Crystals that contain chromium, computed volume per atom and maximum atomic spin moment

Calculations with PBE in VASP gave volume per atom and maximum atomic spin moment for 8 crystals that contain chromium. The results are listed below.

```
crystal            volume per atom (Å³)  max. spin moment of an atom (μB)
Mn2CrSiC (I4/mcm)                 10.72                              1.37
YCr4Al8 (I4/mmm)                  15.50                              0.92
YCr2Ge (Ama2)                     16.80                              1.81
Mn3Cr20P6 (Fm-3m)                 12.04                              3.31
Cr4Ir7Ge6 (Im-3m)                 15.33                              3.18
NaCrTe2 (R-3m)                    26.62                              3.09
Nb2CrWN4 (P-3m1)                  10.17                              1.18
Cr4AlCuS8 (F-43m)                 17.65                              2.90
```

The volume per atom is largest for NaCrTe2 (26.62 Å³) and smallest for Nb2CrWN4 (10.17 Å³). The maximum atomic spin moment varies without clear relation to the volume per atom. The volume per atom is almost equal for YCr4Al8 (15.50 Å³) and Cr4Ir7Ge6 (15.33 Å³). The maximum atomic spin moment is not: 0.92 μB for YCr4Al8, 3.18 μB for Cr4Ir7Ge6.

Compared with measurement, PBE usually overestimates volumes slightly. Densities are underestimated slightly as a result.